Crystals with the wurtzite structure: elastic constant C11 and lattice parameter c

The table below covers 10 crystals with the wurtzite structure. The elastic constant C11 and lattice parameter c in it were calculated with PET-MAD-S 1.6, using UPET.

```
crystal  C11 (GPa)   c (Å)
MgO            196  5.0145
BeS            190  5.6514
InN            221  5.7100
WC             288  5.9486
TaN            353  6.0784
AlP            152  6.3554
CdS             84  6.7374
InP            108  6.8522
InAs            94  7.0862
InSb            73  7.6140
```

If you sort by lattice parameter c, the elastic constant C11 mostly goes down, so a larger lattice parameter c tends to come with a lower elastic constant C11. Against the trend, TaN has a larger lattice parameter c than MgO, 6.0784 Å against 5.0145 Å, and an elastic constant C11 that is higher, 353 GPa against 196 GPa.